### Calculated values of density of states near the Fermi level and work function, films with (001) faces that contain molybdenum

This table collects calculated density of states near the Fermi level and work function for 15 films with (001) faces that contain molybdenum. The calculations used r2SCAN and were carried out in GPAW 26.7.0. The crystal structures were relaxed with PBEsol before these calculations.

```
crystal          crystal structure                     film  DOS within 0.2 eV of the Fermi level (states/eV per atom)  work function (eV)
AlMoGe(001)                      –   8 Å, Al at the surface                                                       0.72                3.37
Mo(001)                        bcc                    9.4 Å                                                       0.89                3.78
W2Mo5(001)                    C2/m                   10.3 Å                                                       0.80                3.93
MoGe2(001)                       –   8 Å, Ge at the surface                                                       0.57                4.52
CoNiMoB4(001)                    –  12 Å, Ni at the surface                                                       0.25                5.02
MoSi2(001)                  I4/mmm                   15.6 Å                                                       0.19                4.58
MoSi(001)                    P2_13                    7.3 Å                                                       0.68                4.18
Co2MoB4(001)                     –  12 Å, Co at the surface                                                       0.34                5.08
Nb2W4Mo3(001)                    –  14 Å, Nb at the surface                                                       0.87                3.89
Ta2W4Mo3(001)                    –  14 Å, Ta at the surface                                                       0.82                4.13
WMo2(001)                        –  13 Å, Mo at the surface                                                       0.69                4.57
RuWMo(001)                       –  13 Å, Ru at the surface                                                       1.06                4.55
Ru2W4Mo3(001)                    –  14 Å, Ru at the surface                                                       0.67                4.32
W2Mo(001)                        –   14 Å, W at the surface                                                       0.74                4.09
Ti3Mo2Ge10(001)                  –  11 Å, Mo at the surface                                                       0.66                4.54
```

There is an inverse tendency: where the density of states near the Fermi level is higher, the work function is usually smaller. RuWMo(001) is an exception to this: its density of states near the Fermi level is higher than that of AlMoGe(001) (1.06 states/eV per atom against 0.72 states/eV per atom), yet its work function is larger (4.55 eV against 3.37 eV). The density of states near the Fermi level ranges from 0.19 states/eV per atom for MoSi2(001) to 1.06 states/eV per atom for RuWMo(001).